**Calculated minimum direct gaps for crystals that contain hydrogen**

This brief covers 8 crystals that contain hydrogen. The minimum direct gaps in the table come from my LDA calculations in Quantum ESPRESSO. The geometries come from an earlier relaxation with PBEsol. The column for mean atomic mass is derived from each formula, not computed.

```
crystal,mean atomic mass (u),minimum direct gap (eV)
CsRbH2 (R-3m),55.10,2.101
BaH2 (P6_3/mmc),46.45,2.464
BaH2 (fluorite),46.45,1.608
RbH (rock salt),43.24,2.487
RbHS (P2_1/m),39.51,2.823
Rb2CaH4 (I4/mmm),30.72,2.947
MgCdB4H16 (Cmm2),8.91,4.233
AlH3 (Pnnm),7.50,3.016
```

The minimum direct gap is largest for MgCdB4H16 and smallest for BaH2 (fluorite), at 4.233 eV and 1.608 eV respectively. Crystals with a higher mean atomic mass mostly have a smaller minimum direct gap, though not in every case. I note an exception in CsRbH2 and BaH2 (fluorite). The mean atomic mass is 55.10 u for CsRbH2 and 46.45 u for BaH2 (fluorite), and the minimum direct gap is 2.101 eV and 1.608 eV, so the minimum direct gap of CsRbH2 is larger.